Table of formation energy, mean nearest-neighbour distance and density for 8 crystals that contain vanadium. The calculations were done in UPET 0.3.1 with PET-OMat-S. The mean atomic mass doesn't depend on the calculations at all. It follows from the formula.

```
crystal              formation energy (eV/atom)  mean atomic mass (u)  mean nearest-neighbour distance (Å)  density (g/cm³)
V2W3N5 (P-6m2)                          -0.6448                 72.34                                 2.14           12.365
Ta2NbVC2 (P3m1)                         -0.5367                 88.30                                 2.15           11.011
VAl5 (R-3c)                             -0.1570                 30.98                                 2.72            3.345
V4Pd5Pt3 (C2)                           -0.4015                110.09                                 2.68           12.570
TiVWC2 (R3m)                            -0.4883                 61.33                                 2.10            9.075
VN (P6_3/mmc)                           -1.1644                 32.47                                 2.06            6.236
VMoSi2Ge2 (Aem2)                        -0.2550                 58.05                                 2.62            6.804
Sc2NbVAl4Sb4 (C222)                     -0.2142                 69.06                                 2.82            5.809
```

Sc2NbVAl4Sb4 comes out with the largest mean nearest-neighbour distance, 2.82 Å. The smallest mean nearest-neighbour distance belongs to VN, at 2.06 Å. Roughly speaking, mean nearest-neighbour distance follows formation energy: a higher formation energy mostly goes with a larger mean nearest-neighbour distance. VAl5 and Sc2NbVAl4Sb4 don't fit this. The formation energy of VAl5 is higher (-0.1570 eV/atom vs. -0.2142 eV/atom), but its mean nearest-neighbour distance of 2.72 Å is smaller than the 2.82 Å of Sc2NbVAl4Sb4.